Crystals of space group P6/mmm and their mean nearest-neighbour distance and degree of spin polarisation near the Fermi level

We calculated the mean nearest-neighbour distance and degree of spin polarisation near the Fermi level of 11 crystals of space group P6/mmm with PBEsol in VASP. The results are collected in the table below. Only the mean atomic mass does not come from the calculations. It is computed from the formula.

| crystal | mean nearest-neighbour distance (Å) | mean atomic mass (u) | degree of spin polarisation (%) |
|---|---|---|---|
| TbYAl4 | 2.786 | 59 | 72.9 |
| NdPt5 | 2.739 | 187 | 63.2 |
| GdPt5 | 2.726 | 189 | 0.4 |
| ErPt5 | 2.722 | 190 | 53.1 |
| ErGa2 | 2.705 | 102 | 73.9 |
| TbYGa4 | 2.653 | 88 | 70.7 |
| TiGa2 | 2.595 | 62 | 33.3 |
| ErP2 | 2.571 | 76 | 82.9 |
| AgRu3Si2 | 2.521 | 78 | 16.6 |
| GaCo | 2.431 | 64 | 66.9 |
| TaMn2B6 | 1.925 | 40 | 32.5 |

The degree of spin polarisation near the Fermi level is highest for ErP2, at 82.9 %, and lowest for GdPt5, at 0.4 %. The degree of spin polarisation near the Fermi level does not follow the mean nearest-neighbour distance in any clear way for these crystals.